## Crystals of four elements and their calculated minimum direct gap and effective electron mass

The table below lists the minimum direct gap and effective electron mass of 17 crystals of four elements, all of which were calculated with rVV10 in VASP. It should be kept in mind that such calculations cannot tell whether each of these crystals can be made, and several are known only on paper.

```
crystal             minimum direct gap (eV)  electron mass (mₑ)
YGaIn2O6 (P-6m2)                      1.264                0.19
Ge4PbTe4S (R3m)                       0.865                0.23
AlGaBN3 (P-3m1)                       1.429                0.33
MgGeSn2O4 (Pm)                        1.937                0.41
ZnGeSn2O4 (P4/nmm)                    0.956                0.46
TaPb2BiO6 (Pmm2)                      1.522                0.52
SiH9C3Cl (P2_1/m)                     5.620                0.53
MgHfGe2O5 (P3m1)                      1.006                0.66
WMo3Te6Se2 (Imm2)                     0.731                0.77
AgBP2S6 (C2)                          1.069                0.93
TeH4CN2 (P2_12_12)                    1.765                1.21
H4CSN2 (P2_12_12)                     3.465                1.21
Sr2NbBiO6 (Pmm2)                      2.133                1.67
H15C14SO (P-1)                        0.739                1.85
Ca2NbBiO6 (Pmm2)                      1.909                2.06
H4CSN2 (Pmc2_1)                       3.140                2.21
PdPtS4O10 (P-1)                       0.447                2.44
```

Within the table, SiH9C3Cl has the largest minimum direct gap, at 5.620 eV, while PdPtS4O10 has the smallest, at 0.447 eV. No evident connection between the effective electron mass and the minimum direct gap can be read from the table. The comparison of TaPb2BiO6 with SiH9C3Cl shows that a similar effective electron mass (0.52 mₑ and 0.53 mₑ) can go along with a distinctly different minimum direct gap (1.522 eV and 5.620 eV). The 5 crystals that contain carbon have a mean minimum direct gap of 2.946 eV, while the remaining crystals average 1.272 eV.